### Calculated elastic constant C44 and elastic constant C11 for crystals that contain manganese

The values in the following table, the elastic constant C44 and elastic constant C11 of 11 crystals that contain manganese, were obtained from PET-OMat-S calculations in UPET. Only the mean atomic mass is not a calculated result. It is obtained from the formula.

| crystal | structure | mean atomic mass (u) | C44 (GPa) | C11 (GPa) |
|---|---|---|---|---|
| Mn6GaBi | P-6m2 | 76.04 | 39.8 | 86.6 |
| MnCrInCu | P4mm | 71.33 | 68.1 | 115.9 |
| MnAlNiSn | F-43m | 64.83 | 23.3 | 47.0 |
| TiMnPb2O6 | P4/mmm | 61.32 | 94.3 | 237.8 |
| MnNiRhSi | F-43m | 61.16 | 65.8 | 147.1 |
| MnFe2Co3 | P4/mmm | 57.24 | 112.8 | 277.4 |
| ZrMnC | I-4m2 | 52.72 | 53.4 | 308.9 |
| MnNi2Si | Heusler | 50.10 | 91.8 | 191.3 |
| Mn4AlInC2 | P-6m2 | 48.20 | 81.4 | 274.3 |
| HfMnNi2O6 | R3 | 44.68 | 80.5 | 299.8 |
| MnSi2 | P4/mmm | 37.04 | 77.7 | 324.1 |

The elastic constant C11 and the mean atomic mass largely run against each other: a higher elastic constant C11 usually comes with a lower mean atomic mass. MnFe2Co3 and MnNi2Si provide a counterexample. The elastic constant C11 of MnFe2Co3 is higher (277.4 GPa against 191.3 GPa), but the mean atomic mass of MnFe2Co3 is higher (57.24 u against 50.10 u). Of the crystals in the table, MnSi2 has the highest elastic constant C11, at 324.1 GPa, while MnAlNiSn has the lowest, at 47.0 GPa.